Computed minimum optical phonon frequency, elastic constant C44, Debye temperature and Young's modulus across crystals of space group P-3m1

Below are the calculated minimum optical phonon frequency, elastic constant C44, Debye temperature and Young's modulus of 10 crystals of space group P-3m1. All values were obtained with SevenNet-0 in SevenNet 0.13.0.

```
crystal     min. optical phonon at Γ (cm⁻¹)  C44 (GPa)  elastic Debye temperature (K)  Young's modulus (GPa)
Hf6C5N                                   60      160.4                         474.38                  355.5
TiNb2C3                                  99      164.7                         658.03                  341.0
HfTaC2                                   58      103.2                         454.14                  330.8
Sr3Hf2TaO9                              -54       90.3                         429.99                  189.0
Fe2Ni9Pt                                 83       50.9                         361.49                  163.4
Ce2YO3                                   97       80.7                         380.49                  162.2
Ba3Sc2HfO9                               80       68.5                         428.08                  158.3
Ba3SeO2                                  45       30.0                         228.63                   60.2
MgMn2F6                                 102       50.7                         343.97                   59.2
NiAgSn2                                  96       29.8                         198.18                   58.9
```

At 658.03 K, the Debye temperature of TiNb2C3 is the highest in the set. That of NiAgSn2, 198.18 K, is the lowest. The elastic constant C44 is mostly higher where the Debye temperature is higher, though not in every case. The tendency does not hold for Ba3Sc2HfO9 and Ce2YO3. Although Ba3Sc2HfO9 has the higher Debye temperature, 428.08 K compared with 380.49 K, its elastic constant C44 of 68.5 GPa is lower than the 80.7 GPa of Ce2YO3. A negative frequency in the phonon table stands for an imaginary mode and shows that the structure cannot be regarded as stable in this form.